For this part of the report, 9 crystals of space group Pm were calculated with revPBE in SIESTA, and their effective hole mass, band gap and effective electron mass are given in the table. Before these calculations, all structures had been relaxed with PBEsol. The mean atomic mass followed from the formula and was therefore not one of the calculated results.

| crystal | hole mass (mₑ) | mean atomic mass (u) | band gap (eV) | electron mass (mₑ) |
|---|---|---|---|---|
| YSc4In3N8 | 0.57 | 45 | 1.209 | 0.4 |
| La8Te3Se3N4 | 0.84 | 99 | 0.743 | 0.7 |
| La8Se3S3N4 | 1.04 | 83 | 1.052 | 0.9 |
| Si5GeN8 | 1.06 | 23 | 4.098 | 0.5 |
| Si3Ge3N8 | 1.26 | 30 | 3.479 | 0.4 |
| ZrSi4GeN8 | 1.29 | 28 | 2.551 | 0.8 |
| CdPbS2O6 | 1.61 | 48 | 2.692 | 1.0 |
| HfTiSiGeO8 | 1.73 | 38 | 1.829 | 1.0 |
| HfTi2SiO8 | 1.86 | 36 | 1.749 | 1.1 |

The mean effective electron mass was 1.0 mₑ for the 3 crystals that contain oxygen and 0.6 mₑ for the remaining ones. When the crystals were compared, those with a larger effective electron mass mostly also had a larger effective hole mass. An exception to this was La8Te3Se3N4: its effective electron mass (0.7 mₑ) was larger than that of Si3Ge3N8 (0.4 mₑ), but its effective hole mass (0.84 mₑ) was smaller than that of Si3Ge3N8 (1.26 mₑ). Calculations with revPBE usually give band gaps below the measured values.